**Vanadium-doped crystals: calculated substitution energy and distance to the site's neighbours**

Gathered in the table are 9 vanadium-doped crystals, together with their substitution energy and distance to the site's neighbours as calculated with the unnamed code using HSE06.

```
crystal  crystal structure                            defect  substitution energy (eV)  mean distance to neighbours (Å)
Cr23C6               Fm-3m         V-doped, cell of 29 atoms                      -1.7                             2.57
Mo3Te4                 R-3         V-doped, cell of 28 atoms                      -0.1                             2.73
TiSi2                 Fddd         V-doped, cell of 36 atoms                       0.2                             2.63
Nb3Au2              I4/mmm         V-doped, cell of 25 atoms                       0.2                             2.99
Nb3S4               P6_3/m         V-doped, cell of 28 atoms                       0.4                             2.54
Ta2Ni3              P4/nmm         V-doped, cell of 40 atoms                       0.7                             2.52
NbBr2O                   –  V-doped, sheet, cell of 32 atoms                       0.8                             1.85
Ta3N5                 Cmcm         V-doped, cell of 48 atoms                       1.7                             2.06
BaZrO3              I4/mcm         V-doped, cell of 40 atoms                       3.1                             1.98
```

The distance to the site's neighbours spans the range from 1.85 Å for V-doped NbBr2O to 2.99 Å for V-doped Nb3Au2. In most of these crystals a larger distance to the site's neighbours is matched by a lower substitution energy, although this holds as a tendency rather than a rule. One pair that goes against it is V-doped Nb3Au2 and V-doped Cr23C6. Although V-doped Nb3Au2 has the larger distance to the site's neighbours, 2.99 Å compared with 2.57 Å, its substitution energy of 0.2 eV is higher than the -1.7 eV of V-doped Cr23C6. A similar distance to the site's neighbours does not guarantee a similar substitution energy: V-doped Cr23C6 and V-doped Nb3S4, with 2.57 Å and 2.54 Å, have substitution energies of -1.7 eV and 0.4 eV.

All defects considered here are neutral, with energies given for atoms exchanged with the pure elements.